For a first look at crystals that contain aluminium, the table shows the effective hole mass and band gap of 13 of them, as calculated with r2SCAN in VASP. The crystal structures themselves come from an earlier relaxation with PBEsol, a separate method. You do not need a calculation for the mean atomic mass: it comes straight from the formula.

| crystal | structure | mean atomic mass (u) | hole mass (mₑ) | band gap (eV) |
|---|---|---|---|---|
| AlGa2Sb2As | P3m1 | 80.8 | 0.12 | 0.64 |
| AlGaInAs3 | Cc | 72.7 | 0.16 | 1.12 |
| Al3GaSb3P | Cm | 68.4 | 0.20 | 0.80 |
| Al3Sb2As | P3m1 | 66.6 | 0.22 | 0.83 |
| Al5Sb3AsP | R3m | 60.6 | 0.25 | 0.74 |
| Al2GaAs2P | Cm | 50.8 | 0.26 | 1.75 |
| YAlInN3 | P2_1 | 45.5 | 1.89 | 2.49 |
| Al2GaAsP2 | I-4m2 | 43.4 | 0.28 | 1.85 |
| ZnAl2SnN4 | Pm | 36.8 | 0.60 | 1.22 |
| YAlO3 | R-3c | 32.8 | 0.96 | 5.74 |
| Sc2AlGaN4 | Imm2 | 30.3 | 0.37 | 1.17 |
| VAlC2 | R3m | 25.5 | 3.56 | 0.92 |
| MgZn2Al2Si3N8 | Pm | 25.3 | 0.99 | 2.55 |

There is a tendency here: a larger effective hole mass usually goes along with a larger band gap. VAlC2 and Al2GaAsP2 go against this. With 3.56 mₑ, VAlC2 has the larger effective hole mass (for Al2GaAsP2 it is 0.28 mₑ), but the band gap of VAlC2, 0.92 eV, is smaller than that of Al2GaAsP2, 1.85 eV. The largest band gap belongs to YAlO3 (5.74 eV), and the smallest to AlGa2Sb2As (0.64 eV).